We use ABINIT 10.8.3 to calculate, with PBE+D3(BJ), the band gaps of 10 crystals of space group P3m1. The table collects the results. Unlike the other columns, the mean atomic mass is not a calculated result but follows from the formula.

```
crystal      band gap (eV)  mean atomic mass (u)
Bi2Sb4Te5Se          0.000                 135.2
ZnPbI4               1.395                 130.0
Al3SbAs2             0.752                  58.8
Ga2B2PN3             0.000                  29.3
GaB5P2N4             0.000                  20.1
Al2B2PN3             0.000                  18.6
Sn4Se3S5             0.248                  72.7
HgPbI4               1.168                 152.6
AlB5P2N4             0.000                  16.6
CdPbI4               1.909                 137.9
```

The series ZnPbI4 1.395 eV, CdPbI4 1.909 eV, HgPbI4 1.168 eV changes one element down a group, and the band gap goes up at some steps and down at others. Where the band gap is larger, the mean atomic mass tends to be higher too. Al3SbAs2 and Bi2Sb4Te5Se break the tendency. The band gap is larger for Al3SbAs2 (0.752 eV, against 0.000 eV), while the mean atomic mass is lower for Al3SbAs2 (58.8 u, against 135.2 u). The mean band gap comes to 1.491 eV for the 3 crystals that contain lead, against 0.143 eV for the rest.